### Effective electron mass and effective hole mass of crystals that contain gallium

In this section we look at 12 crystals that contain gallium, whose effective electron mass and effective hole mass were calculated with MS2 in GPAW 26.7.0 and are given in the table below. The starting point for these calculations was a set of structures already relaxed with PBE. Unlike the other columns, the mean atomic mass is not calculated but simply read off from the formula.

| crystal | structure | mean atomic mass (u) | electron mass (mₑ) | hole mass (mₑ) |
|---|---|---|---|---|
| AlGa2BAs4 | Pm | 59.62 | 0.21 | 0.17 |
| AlGa6As5P2 | Cm | 62.99 | 0.08 | 0.17 |
| LiGaS2 | I-42d | 35.20 | 0.38 | 0.61 |
| Ga4As3P | Amm2 | 66.83 | 0.06 | 0.13 |
| ScAl2GaN4 | Cm | 28.08 | 0.27 | 1.91 |
| GaCuAsCl | I2_12_12_1 | 60.91 | 0.10 | 0.91 |
| Ga4In4As3P5 | Cm | 69.86 | 0.06 | 0.13 |
| Ga8As7P | Pm | 69.58 | 0.05 | 0.11 |
| GaIn3S6 | R3 | 60.65 | 0.08 | 0.71 |
| GaAlAs2 | P3m1 | 61.64 | 0.09 | 0.19 |
| Ga2Ge2O7 | Fd-3m | 36.06 | 0.15 | 1.53 |
| AlGaAg2Te4 | I-4 | 102.86 | 0.09 | 0.22 |

- The effective hole mass is largest for ScAl2GaN4, where it reaches 1.91 mₑ, and smallest for Ga8As7P, where it comes to 0.11 mₑ.
- On the whole, crystals with a larger effective electron mass also tend to have a larger effective hole mass, although the trend is not without exceptions.
- The tendency does not hold for AlGa2BAs4 and GaIn3S6. With a larger effective electron mass (0.21 mₑ against 0.08 mₑ), AlGa2BAs4 still has a smaller effective hole mass (0.17 mₑ against 0.71 mₑ).
- Another case of this kind is LiGaS2 set beside Ga2Ge2O7: the effective electron mass of LiGaS2 is larger (0.38 mₑ versus 0.15 mₑ), whereas its effective hole mass is smaller, 0.61 mₑ against 1.53 mₑ for Ga2Ge2O7.
- Splitting the table into the 7 crystals that contain arsenic and those that do not, we find mean values of the effective hole mass of 0.26 mₑ and 1.00 mₑ respectively.